### Results for crystals of space group Amm2 that contain tungsten: mean nearest-neighbour distance, formation energy and density

The table below gives the mean nearest-neighbour distance, formation energy and density of 11 crystals of space group Amm2 that contain tungsten, as calculated with PBEsol in the unnamed code.

```
crystal   mean nearest-neighbour distance (Å)  formation energy (eV/atom)  density (g/cm³)
Hf3WSi8                                 2.536                       −0.48              8.5
NbW2CN2                                 2.174                       −0.54             13.4
TiWO5                                   1.877                       −2.49              5.7
Ti3W3Si4                                2.463                       −0.58              9.4
K2TiWO6                                 1.989                       −2.44              5.5
AlWSeS3                                 2.341                       −0.53              5.5
Ti3Al8W                                 2.687                       −0.33              4.9
WGeO5                                   1.857                       −1.77              6.4
TaW2CN2                                 2.178                       −0.55             15.7
VW2CN2                                  2.131                       −0.55             13.2
NbWO5                                   1.911                       −2.38              6.3
```

Within this table, the density gives no clear indication of the formation energy. When one element is exchanged for heavier members of the same group, as in VW2CN2 13.2 g/cm³, NbW2CN2 13.4 g/cm³, TaW2CN2 15.7 g/cm³, the density rises at each step.